Table of volume per atom and density for crystals of space group P4/mmm

Here are 9 crystals of space group P4/mmm with their volume per atom and density. The values come from MACE-MPA-0 calculations run in MACE 0.3.16. The mean atomic mass is simply taken from each formula and isn't part of the calculated results.

| crystal | volume per atom (Å³) | mean atomic mass (u) | density (g/cm³) |
|---|---|---|---|
| ZrAlC2 | 11.928 | 35.56 | 4.9 |
| ZrGeO4 | 10.585 | 37.98 | 6.0 |
| Y2MgSnO6 | 12.515 | 41.68 | 5.5 |
| CoCu3 | 11.743 | 62.39 | 8.8 |
| CoTc | 12.494 | 77.97 | 10.4 |
| Pb2BiAsO6 | 15.065 | 79.43 | 8.8 |
| VIr | 13.819 | 121.58 | 14.6 |
| NaSnBi2 | 29.516 | 139.91 | 7.9 |
| FePt3 | 14.955 | 160.27 | 17.8 |

The largest volume per atom belongs to NaSnBi2 (29.516 Å³), the smallest to ZrGeO4 (10.585 Å³). Crystals with a larger volume per atom mostly have a higher mean atomic mass as well, though not in every case. This does not hold for ZrAlC2 and ZrGeO4, though: the volume per atom of ZrAlC2 is larger (11.928 Å³ compared with 10.585 Å³), yet its mean atomic mass is lower than that of ZrGeO4 (35.56 u compared with 37.98 u).